The following values of minimum direct gaps were obtained from PBEsol calculations in PySCF for 11 crystals of four elements. All calculations use crystal structures that had previously been relaxed with HSE06. The mean atomic mass is given by the formula of each crystal and does not come from the calculations.

```
crystal    structure  mean atomic mass (u)  minimum direct gap (eV)
LaLuAl2O6     P4/mmm                    46                      3.5
CaTaNO2         P4mm                    53                      2.1
Zr2HfSiC4       P3m1                    55                      0.9
BaTaNO2         P4mm                    73                      1.4
ScAlIn2N4       Cmmm                    45                      1.0
GaInAsP         Pmm2                    73                      0.2
YAlIn2N4        Cmmm                    50                      0.4
B8SbAsP6        Amm2                    29                      1.1
AlGaIn2N4       Cmmm                    48                      0.7
SrTaNO2         P4mm                    63                      1.3
AlGaAsP         Pmm2                    51                      1.3
```

In this set of crystals, the minimum direct gap does not follow the mean atomic mass in any recognizable way. The minimum direct gap ranges from 0.2 eV for GaInAsP to 3.5 eV for LaLuAl2O6. The series CaTaNO2 2.1 eV, SrTaNO2 1.3 eV, BaTaNO2 1.4 eV exchanges one element for the next member of its group, but the minimum direct gap does not change monotonically along it.